For this table we took 7 crystals of space group Pmma that contain nitrogen and ran PBE calculations in Quantum ESPRESSO 7.5 to get their lattice parameter a, band gap and lattice parameter b.

| crystal | a (Å) | band gap (eV) | b (Å) |
|---|---|---|---|
| LaZrNO2 | 6.0225 | 1.42 | 4.00 |
| LaHfNO2 | 5.9716 | 1.39 | 3.99 |
| LaTiNO2 | 5.6472 | 0.87 | 3.86 |
| WMoN2 | 5.7419 | 0.00 | 2.86 |
| ZrWN2 | 5.8806 | 0.00 | 2.97 |
| VWN2 | 5.5694 | 0.00 | 2.81 |
| TaNbN2 | 5.5926 | 0.00 | 2.98 |

We saw lattice parameter a follow lattice parameter b in the main, so that a larger lattice parameter b usually went with a larger lattice parameter a. One exception was LaTiNO2 against ZrWN2. LaTiNO2 had the larger lattice parameter b (3.86 Å against 2.97 Å), yet its lattice parameter a was smaller, 5.6472 Å against 5.8806 Å. LaZrNO2 stood out with the largest lattice parameter a of the set, 6.0225 Å, and VWN2 with the smallest lattice parameter a, 5.5694 Å. In the series LaTiNO2 5.6472 Å, LaZrNO2 6.0225 Å, LaHfNO2 5.9716 Å, with only one element changed down a group, the lattice parameter a did not rise or fall all the way through.